We look at 7 crystals that contain sulfur in this table. The band gap and effective electron mass were calculated with LDA, using SIESTA 5.4.2. Before these calculations, the structures had been relaxed with r2SCAN+rVV10. The column for mean atomic mass needs no calculation. The formula gives it directly.

```
crystal    structure  band gap (eV)  electron mass (mₑ)  mean atomic mass (u)
PtSnS4          C2/m          0.699                0.42                  73.7
Sn8TeS7           Cm          0.655                0.29                  81.4
HfPtS4          C2/m          0.433                0.38                  83.6
TiPt2S6        P-31m          0.601                1.36                  70.0
MgSnS2        P4/nmm          0.462                0.57                  51.8
ZrPtS4          C2/m          0.427                0.39                  69.1
Ge4TeSe2S         Cm          0.858                0.24                  76.0
```

The effective electron mass spans a range from 0.24 mₑ for Ge4TeSe2S to 1.36 mₑ for TiPt2S6. In most cases a higher mean atomic mass goes with a smaller effective electron mass.

The tendency does not always hold. For HfPtS4 the mean atomic mass is 83.6 u, for Ge4TeSe2S it is 76.0 u. The effective electron mass of HfPtS4 is 0.38 mₑ, which is larger than the 0.24 mₑ of Ge4TeSe2S. Compare TiPt2S6 with ZrPtS4. The mean atomic mass is almost equal (70.0 u and 69.1 u). The effective electron mass is not: 1.36 mₑ for TiPt2S6, 0.39 mₑ for ZrPtS4. As a rule, band gaps calculated with LDA fall short of measured band gaps.